# Elastic constant C33 and lattice parameter a of crystals of space group I-42d that contain selenium: calculated values

The following table presents the elastic constant C33 and lattice parameter a of 7 crystals of space group I-42d that contain selenium, as calculated with PBEsol using SIESTA.

```
crystal	C33 (GPa)	a (Å)
MgCdSe2	66	5.9962
LiInSe2	49	5.9623
Cd2SeS	72	5.9355
LiGaSe2	56	5.8520
Ga2GeSe	81	5.7630
Ga2SiSe	93	5.7038
GaCuSe2	90	5.6381
```

As a rule, though with some deviations, the crystals whose elastic constant C33 is higher are those whose lattice parameter a is smaller. A counterexample is provided by MgCdSe2 and LiInSe2. With an elastic constant C33 of 66 GPa, MgCdSe2 exceeds the 49 GPa of LiInSe2 in this respect, yet its lattice parameter a is larger: 5.9962 Å, as opposed to 5.9623 Å for LiInSe2.